# Films with (001) faces and their computed work function and surface energy

We computed work function and surface energy with r2SCAN in the unnamed plane-wave code for 16 films with (001) faces, and the table gives the results.

| crystal | crystal structure | film | work function (eV) | surface energy (J/m²) |
|---|---|---|---|---|
| YSc2N3(001) | Immm | 14.7 Å | 3.60 | 3.14 |
| RuO2(001) | rutile | 15.5 Å | 4.43 | 2.00 |
| Y(001) | fcc | 14.9 Å | 2.69 | 1.00 |
| TiIr2WO8(001) | Immm | 9.8 Å | 5.30 | 1.02 |
| RuSi(001) | P2_13 | 9.3 Å | 4.60 | 2.30 |
| Ta2NbC3(001) | Immm | 14.1 Å | 4.03 | 3.55 |
| YP5(001) | P2_1/m | 15.5 Å | 3.88 | 1.58 |
| Ta4InTe4Se4(001) | F-43m | 5.6 Å | 4.68 | 0.32 |
| AlCo(001) | P2_13 | 9.2 Å | 4.53 | 2.41 |
| NbB(001) | Cmcm | 7.9 Å | 3.40 | 3.33 |
| Te(001) | Pm-3m | 16.0 Å | 4.74 | 0.19 |
| WMoC(001) | P2_12_12 | 12.0 Å | 4.32 | 3.34 |
| AlPd8(001) | I4/mmm | 3.9 Å | 4.94 | 1.76 |
| HfTa2Si6(001) | C222 | 13.3 Å | 4.16 | 2.50 |
| MgCu4P2(001) | P4_2/mnm | 3.7 Å | 4.16 | 0.83 |
| Ca2InN(001) | Cmcm | 7.5 Å | 3.18 | 0.71 |

For the surface energy, the extremes are Ta2NbC3(001) (3.55 J/m²) and Te(001) (0.19 J/m²). Knowing the work function of a crystal here tells you little about its surface energy.